The following table gathers the basal-plane thermal expansion coefficient at 300 K, lattice parameter c and elastic constant C11 of 9 crystals of space group P4/nmm. All values come from calculations with PET-OMAD-S, carried out in UPET.

| crystal | basal-plane thermal expansion coefficient at 300 K (×10⁻⁶/K) | c (Å) | C11 (GPa) |
|---|---|---|---|
| KLiSe | 25.1 | 7.19 | 49 |
| BaICl | 34.1 | 8.46 | 40 |
| TiSiSe | 11.8 | 7.87 | 219 |
| LiBeSb | 20.7 | 6.50 | 109 |
| LiBeAs | 18.8 | 6.14 | 142 |
| CsLiSe | 32.3 | 7.81 | 39 |
| BaClF | 25.3 | 7.19 | 72 |
| KZnSb | 13.6 | 7.99 | 49 |
| LiBeP | 18.1 | 5.97 | 159 |

In most cases, a crystal with a higher elastic constant C11 has a smaller basal-plane thermal expansion coefficient at 300 K, though this should be read as a tendency rather than a strict rule. Looking closely, LiBeSb and KZnSb do not fit the pattern. The elastic constant C11 is 109 GPa for LiBeSb and 49 GPa for KZnSb, while the basal-plane thermal expansion coefficient at 300 K is 20.7 ×10⁻⁶/K for LiBeSb and 13.6 ×10⁻⁶/K for KZnSb, so the basal-plane thermal expansion coefficient at 300 K of LiBeSb is larger.